**Density and volume per atom of crystals of the WC type**

The table below lists the density and volume per atom of 6 crystals of the WC type, calculated with HSE06 in VASP. Unlike the other columns, the mean atomic mass is not computed but simply read off from the formula.

| crystal | density (g/cm³) | volume per atom (Å³) | mean atomic mass (u) |
|---|---|---|---|
| AgRh | 11.35 | 15.42 | 105.39 |
| GdO | 9.42 | 15.27 | 86.62 |
| PbS | 7.39 | 26.89 | 119.63 |
| MnO | 5.32 | 11.07 | 35.47 |
| BaS | 4.28 | 32.83 | 84.70 |
| MgO | 3.49 | 9.59 | 20.15 |

Looking at the density, MgO is at the low end of the table with 3.49 g/cm³ and AgRh at the high end with 11.35 g/cm³. In general, where the mean atomic mass is higher, the density is higher too, with some exceptions. It does not hold for PbS and AgRh. Here the crystal with the higher mean atomic mass, PbS (119.63 u against 105.39 u), is also the one whose density is lower (7.39 g/cm³ against 11.35 g/cm³). Why is PbS less dense than AgRh when its atoms are heavier? Its volume per atom is larger, 26.89 Å³ against 15.42 Å³. Density equals mean atomic mass divided by volume per atom, so the extra room is enough to give PbS the lower value.